The table below lists shear modulus and minimum optical phonon frequency for 13 crystals of space group Cm. All values were calculated at the PBEsol level with the unnamed plane-wave code.

| crystal | shear modulus (GPa) | min. optical phonon at Γ (cm⁻¹) |
|---|---|---|
| ScAlO3 | 55.72 | 22.81 |
| NbIn2SbO8 | 35.70 | 52.71 |
| GaIn2As2P | 33.02 | 56.17 |
| In5BP6 | 38.48 | 58.17 |
| Mg2Zn3CdO6 | 36.39 | 59.66 |
| Al6SbAsP4 | 41.14 | 75.84 |
| Ga5BP6 | 61.24 | 86.58 |
| AlGa3PN3 | 80.70 | 89.92 |
| Y2Al3SiSn | 54.99 | 103.11 |
| MgZnO2 | 42.57 | 106.32 |
| Al5BP6 | 53.20 | 109.49 |
| Co4SiGe3 | 97.79 | 122.66 |
| W2MoSi5Ge | 188.94 | 154.87 |

In general, the minimum optical phonon frequency is higher where the shear modulus is higher. The relation is a tendency, not a rule. ScAlO3 and Mg2Zn3CdO6 do not follow this tendency. ScAlO3 has the higher shear modulus (55.72 GPa against 36.39 GPa), but its minimum optical phonon frequency (22.81 cm⁻¹) is lower than that of Mg2Zn3CdO6 (59.66 cm⁻¹).

One more exception is given by Ga5BP6 and MgZnO2. Although the shear modulus of Ga5BP6 is higher (61.24 GPa compared with 42.57 GPa), the minimum optical phonon frequency of Ga5BP6 is lower (86.58 cm⁻¹ compared with 106.32 cm⁻¹). The mean shear modulus is 113.91 GPa over the 3 crystals that contain silicon and 47.82 GPa over all other entries. Replacing one element by the next one down its group does not shift the shear modulus in a consistent direction: Al5BP6 53.20 GPa, Ga5BP6 61.24 GPa, In5BP6 38.48 GPa.